# A table of formation energy and volume per atom for crystals that contain molybdenum

For 17 crystals that contain molybdenum, the formation energy and volume per atom were computed with PBEsol in SIESTA, and the results appear in the table. The average atomic mass came from the formula alone, not from the calculations.

<table>
<tr><th>crystal</th><th>structure</th><th>formation energy (eV/atom)</th><th>mean atomic mass (u)</th><th>volume per atom (Å³)</th></tr>
<tr><td>TiV2MoN4</td><td>P3m1</td><td>-1.4552</td><td>37.72</td><td>9.1</td></tr>
<tr><td>VMoC2</td><td>P4/mmm</td><td>-0.2552</td><td>42.73</td><td>9.6</td></tr>
<tr><td>MoN</td><td>P6_3/mmc</td><td>-0.8313</td><td>54.98</td><td>9.9</td></tr>
<tr><td>HfNbMo2N4</td><td>P2/m</td><td>-1.2302</td><td>64.92</td><td>10.5</td></tr>
<tr><td>CaMoO3</td><td>I4/mcm</td><td>-2.5645</td><td>36.80</td><td>11.8</td></tr>
<tr><td>Cu3Mo</td><td>P-6m2</td><td>0.2181</td><td>71.65</td><td>12.6</td></tr>
<tr><td>NiRuMo</td><td>C2/m</td><td>0.0691</td><td>85.24</td><td>13.1</td></tr>
<tr><td>W3MoSi8</td><td>C2/m</td><td>-0.4845</td><td>72.68</td><td>13.4</td></tr>
<tr><td>NbMo2Si6</td><td>C222</td><td>-0.6002</td><td>50.37</td><td>13.6</td></tr>
<tr><td>Rh6WMo</td><td>P-6m2</td><td>-0.2884</td><td>112.16</td><td>13.9</td></tr>
<tr><td>ZrMo7Si8</td><td>Pmmm</td><td>-0.1623</td><td>61.72</td><td>14.6</td></tr>
<tr><td>Ti2RuMo</td><td>P4/mmm</td><td>-0.4295</td><td>73.19</td><td>14.8</td></tr>
<tr><td>AgPtMo2</td><td>Pmm2</td><td>0.1001</td><td>123.71</td><td>15.3</td></tr>
<tr><td>FeMo4Se8</td><td>F-43m</td><td>-0.4863</td><td>82.42</td><td>19.9</td></tr>
<tr><td>VMoTe4</td><td>P2/m</td><td>-0.1947</td><td>109.55</td><td>24.4</td></tr>
<tr><td>W2MoS9</td><td>Cmmm</td><td>-0.1962</td><td>62.68</td><td>27.1</td></tr>
<tr><td>TiMo2SnTe8</td><td>C2/m</td><td>-0.2218</td><td>114.94</td><td>27.9</td></tr>
</table>

The volume per atom and the mean atomic mass tended to go up together in this table. One exception was W2MoS9 compared with NiRuMo. Its volume per atom was larger, at 27.1 Å³ versus 13.1 Å³, but its mean atomic mass, at 62.68 u, was lower than the 85.24 u of NiRuMo. No crystal in the table exceeded the volume per atom of TiMo2SnTe8, which came to 27.9 Å³, and none fell below the 9.1 Å³ of TiV2MoN4. The 3 crystals that contain nitrogen had a mean volume per atom of 9.8 Å³, the rest one of 16.6 Å³.